Calculated electron affinity, minimum direct gap and mean nearest-neighbour distance for a set of films with (100) faces that contain oxygen

Using r2SCAN within VASP 6.6.1, we calculated the electron affinity, minimum direct gap and mean nearest-neighbour distance of 11 films with (100) faces that contain oxygen. The results are collected in the table.

| crystal | crystal structure | film | electron affinity (eV) | minimum direct gap (eV) | mean nearest-neighbour distance (Å) |
|---|---|---|---|---|---|
| Zn2AgBO4(100) | I-42m | 7.1 Å | 5.576 | 1.1 | 1.700 |
| In2O3(100) | C2/m | 5.8 Å | 5.250 | 1.2 | 2.090 |
| LiGaO2(100) | Pna2_1 | 8.1 Å | 3.473 | 2.5 | 1.807 |
| ScTaO4(100) | I-4m2 | 5.9 Å | 3.893 | 2.8 | 1.935 |
| HfNbNO3(100) | P2_1 | 9.9 Å | 4.362 | 3.0 | 1.975 |
| SrCaTi2O6(100) | I-42m | 10.8 Å | 3.544 | 3.0 | 1.984 |
| NbVBi2O8(100) | I-4m2 | 7.4 Å | 4.074 | 3.4 | 1.856 |
| ThSO(100) | P4/nmm | 3.9 Å | 3.055 | 4.0 | 2.470 |
| Mg2Ge3O8(100) | C2/m | 14.6 Å | 1.679 | 4.2 | 1.886 |
| TaAlO4(100) | C2/m | 11.6 Å | 3.480 | 4.4 | 1.860 |
| BeO(100) | P4_2/mnm | 11.5 Å | 0.681 | 6.5 | 1.579 |

The minimum direct gap generally runs counter to the electron affinity, being smaller in crystals whose electron affinity is larger. A counterexample is given by NbVBi2O8(100) and LiGaO2(100). With an electron affinity of 4.074 eV, NbVBi2O8(100) exceeds LiGaO2(100) (3.473 eV) in this respect, but its minimum direct gap, 3.4 eV, is larger than the 2.5 eV found for LiGaO2(100). Among the crystals considered, Zn2AgBO4(100) has the largest electron affinity (5.576 eV), while BeO(100) has the smallest (0.681 eV).